Computed density, band gap, formation energy and volume per atom, crystals of three elements

The table gives density, band gap, formation energy and volume per atom for 9 crystals of three elements, calculated with vdW-DF2 in VASP.

| crystal | density (g/cm³) | band gap (eV) | formation energy (eV/atom) | volume per atom (Å³) |
|---|---|---|---|---|
| TiVO3 (R3c) | 4.49 | 0.26 | -2.9841 | 10.9 |
| Si7PbC8 (F-43m) | 4.38 | 1.91 | 0.0751 | 11.8 |
| ZrSiC2 (P-4m2) | 4.23 | 0.00 | -0.0645 | 14.1 |
| BaSiF6 (R-3m) | 4.20 | 7.19 | -3.7150 | 13.8 |
| NaTi2O4 (Pnma) | 3.90 | 0.00 | -3.1100 | 11.1 |
| Si7SnC8 (F-43m) | 3.68 | 1.90 | -0.0511 | 11.6 |
| NaTi2O4 (spinel) | 3.55 | 0.00 | -3.0963 | 12.2 |
| Si7GeC8 (F-43m) | 3.42 | 2.00 | -0.1688 | 11.1 |
| NaTi2O4 (Imm2) | 3.40 | 0.00 | -3.0409 | 12.7 |

In this set, the density does not follow the band gap in any clear way.